# Table of longitudinal speed of sound, shear modulus and Poisson's ratio for crystals that contain copper

I ran EAM calculations in LAMMPS 22 Jul 2025 for 9 crystals that contain copper, and the table collects their longitudinal speed of sound, shear modulus and Poisson's ratio. Mean atomic masses are not from the calculations but from the formulas.

| crystal | structure | mean atomic mass (u) | longitudinal speed of sound (km/s) | shear modulus (GPa) | Poisson's ratio |
|---|---|---|---|---|---|
| Ti2CuMo9 | C2/m | 85 | 6.1 | 99.3 | 0.28 |
| CoCu | Cmmm | 61 | 5.0 | 61.2 | 0.31 |
| Co4NiCu | Cm | 60 | 5.4 | 67.0 | 0.33 |
| Al5Cu | Pmmm | 33 | 6.3 | 33.5 | 0.33 |
| CuAgPt | P3m1 | 122 | 3.9 | 50.7 | 0.35 |
| Al9CuAg2 | P4/mmm | 44 | 5.7 | 31.4 | 0.36 |
| Ti4CoNiCu2 | P4mm | 55 | 5.1 | 35.8 | 0.36 |
| CoCuPdPt | Pmmm | 106 | 4.5 | 57.2 | 0.37 |
| Al3Cu4Ag3 | P3m1 | 66 | 4.6 | 31.2 | 0.37 |

I see a general tendency for a higher Poisson's ratio to go with a lower shear modulus. One case against the trend: for CoCuPdPt the Poisson's ratio is 0.37 and the shear modulus is 57.2 GPa, for Al5Cu the Poisson's ratio is 0.33 and the shear modulus is 33.5 GPa. The higher Poisson's ratio here comes with the higher shear modulus. Averaged over the 3 crystals that contain silver, the Poisson's ratio is 0.36, against 0.33 for the rest.